Listed below are the band gap, effective electron mass and mean nearest-neighbour distance of 10 crystals that contain aluminium. All values were calculated with vdW-DF-cx using SIESTA.

<table>
<tr><th>crystal</th><th>structure</th><th>band gap (eV)</th><th>electron mass (mₑ)</th><th>mean nearest-neighbour distance (Å)</th></tr>
<tr><td>AlB2N3</td><td>Fmm2</td><td>2.405</td><td>0.588</td><td>1.53</td></tr>
<tr><td>Al2GaInO6</td><td>R3</td><td>2.905</td><td>0.277</td><td>1.94</td></tr>
<tr><td>ScAl2InO6</td><td>R3</td><td>3.345</td><td>0.386</td><td>1.94</td></tr>
<tr><td>ZnAl4CdO8</td><td>F-43m</td><td>3.211</td><td>0.312</td><td>1.95</td></tr>
<tr><td>AlInO3</td><td>I4/mcm</td><td>0.688</td><td>0.213</td><td>1.95</td></tr>
<tr><td>YAlO3</td><td>I4/mcm</td><td>3.612</td><td>0.632</td><td>1.97</td></tr>
<tr><td>ScAlIn2N4</td><td>Cmmm</td><td>0.898</td><td>0.144</td><td>2.20</td></tr>
<tr><td>Al2AsP</td><td>R3m</td><td>1.327</td><td>0.324</td><td>2.41</td></tr>
<tr><td>SrAl2Se4</td><td>Cccm</td><td>3.075</td><td>0.210</td><td>2.54</td></tr>
<tr><td>InAlSb2</td><td>P-4m2</td><td>0.429</td><td>0.033</td><td>2.74</td></tr>
</table>

- The band gap ranges from 0.429 eV for InAlSb2 to 3.612 eV for YAlO3.
- Where the effective electron mass is larger, the band gap is usually larger too.
- AlB2N3 does not follow this tendency. Compared with ZnAl4CdO8, it has the larger effective electron mass (0.588 mₑ against 0.312 mₑ), but the smaller band gap (2.405 eV against 3.211 eV).
- The mean band gap is 2.752 eV for the 5 crystals that contain oxygen and 1.627 eV for all others in the table.
- For AlInO3 and SrAl2Se4, the effective electron mass is almost the same (0.213 mₑ, 0.210 mₑ), whereas the band gap is clearly different (0.688 eV, 3.075 eV).